The table lists the density of states near the Fermi level and work function of 9 films that contain nitrogen, calculated with PBE in Quantum ESPRESSO. The crystal structures were relaxed beforehand with a different method, PBEsol.

| crystal | crystal structure | film | DOS within 0.2 eV of the Fermi level (states/eV per atom) | work function (eV) |
|---|---|---|---|---|
| Zr2HfN3(10-10) | P-3m1 | 11.1 Å | 0.37 | 3.791 |
| TiN(001) | rock salt | 12.6 Å | 0.35 | 2.861 |
| VMoN2(10-10) | P-3m1 | 4.8 Å | 0.53 | 4.557 |
| Ti7C2N5(100) | C2/m | 9.4 Å | 0.34 | 3.000 |
| Zr5HfN6(010) | C2/m | 14.5 Å | 0.36 | 2.935 |
| Zr2NbN3(10-10) | P-3m1 | 11.0 Å | 0.46 | 3.786 |
| Ta2WPN2(10-10) | – | 9 Å, P at the surface | 0.55 | 4.806 |
| Zr2N(100) | rutile | 13.4 Å | 0.78 | 3.314 |
| ZrTaN(100) | – | 8 Å, Zr at the surface | 0.84 | 3.804 |

Most crystals with a larger work function also show a higher density of states near the Fermi level. One exception is Zr2HfN3(10-10) against Zr2N(100): Zr2HfN3(10-10) has the larger work function (3.791 eV against 3.314 eV), yet its density of states near the Fermi level is lower (0.37 states/eV per atom against 0.78 states/eV per atom). Zr2NbN3(10-10) and ZrTaN(100) have nearly the same work function (3.786 eV and 3.804 eV) but clearly different densities of states near the Fermi level (0.46 states/eV per atom and 0.84 states/eV per atom).